## Point defects in crystals that contain nitrogen, maximum atomic spin moment and maximum gap near the Fermi level

Here are 13 point defects in crystals that contain nitrogen. Their maximum atomic spin moment and maximum gap near the Fermi level were calculated with PBEsol in GPAW. Geometries come from an earlier relaxation with r2SCAN.

| crystal | crystal structure | defect | max. spin moment of an atom (μB) | max. gap near the Fermi level (eV) |
|---|---|---|---|---|
| CuPN2 | I-42d | Pt-doped, cell of 32 atoms | 0.488 | 1.08 |
| ScAlN2 | Cm | Ti-doped, cell of 24 atoms | 0.409 | 2.61 |
| Si5GeN8 | Pm | Si vacancy (site 2 of 5), cell of 27 atoms | 0.374 | 3.20 |
| Al3Ga5N8 | P3m1 | Ga vacancy (site 5 of 5), cell of 47 atoms | 0.277 | 1.64 |
| Ge3Sn3N8 | P-6 | C-doped, cell of 28 atoms | 0.252 | 0.38 |
| BN | – | Ge-doped, sheet, cell of 32 atoms | 0.196 | 2.60 |
| SiGe5N8 | I-4 | 6.25% O | 0.195 | 1.04 |
| Si3Ge3N8 | R3 | N vacancy (next to 1 Ge and 2 Si), cell of 27 atoms | 0.192 | 1.14 |
| Ta3NbN4O4 | Cm | 25% C | 0.182 | 1.04 |
| Al3Ga2In3N8 | Pm | 6.25% C | 0.178 | 0.79 |
| ScAl2GaN4 | Pm | N interstitial, cell of 33 atoms | 0.149 | 1.70 |
| BeSiN2 | Pna2_1 | Bi-doped, cell of 64 atoms | 0.122 | 2.34 |
| Ge2N2O | Cmc2_1 | In-doped, cell of 40 atoms | 0.103 | 2.50 |

I see no consistent link between the maximum atomic spin moment and the maximum gap near the Fermi level in these data. Similar maximum atomic spin moment does not mean similar maximum gap near the Fermi level: Ge-doped BN and SiGe5N8 with 6.25% O have 0.196 μB and 0.195 μB, but 2.60 eV and 1.04 eV. At 3.20 eV, the maximum gap near the Fermi level of the Si vacancy in Si5GeN8 is the largest here. The maximum gap near the Fermi level of C-doped Ge3Sn3N8, 0.38 eV, is the smallest.